## Calculated mean nearest-neighbour distance and surface energy for films with (101) faces

Using UPET and PET-OMAD-S, the mean nearest-neighbour distance and surface energy were calculated for 16 films with (101) faces, as listed in the table below.

```
crystal,crystal structure,film,mean nearest-neighbour distance (Å),surface energy (J/m²)
Hf2Si(101),I4/mcm,8.0 Å,2.68,2.166
Mg2Pt(101),I4/mcm,14.7 Å,2.66,1.141
Hf2Ge(101),I4/mcm,10.2 Å,2.74,2.015
TiSb2(101),I4/mcm,4.3 Å,2.75,1.007
Sn(101),I4_1/amd,22.7 Å,2.95,0.466
CaWO4(101),I4_1/a,9.5 Å,1.88,0.612
BiVO4(101),I4_1/a,9.3 Å,1.80,0.447
GeO2(101),rutile,4.8 Å,1.75,1.056
Zr2Ir(101),I4/mcm,10.6 Å,2.68,1.805
CaMoO4(101),I4_1/a,9.5 Å,1.86,0.583
TlSe(101),I4/mcm,7.8 Å,2.76,0.393
Zr2Ni(101),I4/mcm,4.1 Å,2.47,1.781
Re2B(101),I4/mcm,3.5 Å,2.25,3.370
Ta2Be(101),I4/mcm,5.7 Å,2.43,2.998
CuO(101),P4_2/mmc,10.1 Å,1.87,0.712
Sr2Cu6P5(101),I4/mmm,12.2 Å,2.42,0.905
```

Looking at the surface energy, TlSe(101) is at the low end of the table with 0.393 J/m² and Re2B(101) at the high end with 3.370 J/m². In this table, the surface energy and the mean nearest-neighbour distance show no clear relation.